### Computed values for crystals of two elements: density of states near the Fermi level and Fermi velocity

Each row of the table is one of 6 crystals of two elements. The density of states near the Fermi level and Fermi velocity are given for each. The calculations used PBE+D4 and were run in VASP. Before these calculations, each structure was relaxed with PBE.

| crystal | structure | DOS within 0.2 eV of the Fermi level (states/eV per atom) | mean Fermi velocity (×10⁵ m/s) |
|---|---|---|---|
| InAg3 | I4/mmm | 0.31 | 11.59 |
| CuSe | wurtzite | 0.81 | 4.46 |
| AlAu | R-3m | 0.36 | 11.15 |
| InHg | R-3m | 0.42 | 12.04 |
| LuSe | rock salt | 0.48 | 8.49 |
| CuSe | NiAs type | 0.64 | 5.37 |

In this set, InHg has the highest Fermi velocity: 12.04 ×10⁵ m/s. CuSe (wurtzite) lies at the other end, with 4.46 ×10⁵ m/s. A rough rule holds in this set. A higher density of states near the Fermi level tends to come with a lower Fermi velocity. Treat it as a tendency only.

Here is a case that breaks the rule. InHg has a density of states near the Fermi level of 0.42 states/eV per atom, InAg3 one of 0.31 states/eV per atom. So the density of states near the Fermi level is higher for InHg. Its Fermi velocity is 12.04 ×10⁵ m/s, though, and that is higher than 11.59 ×10⁵ m/s for InAg3. Look at the 3 crystals that contain selenium. On average their Fermi velocity is 6.11 ×10⁵ m/s. For all the others it is 11.59 ×10⁵ m/s.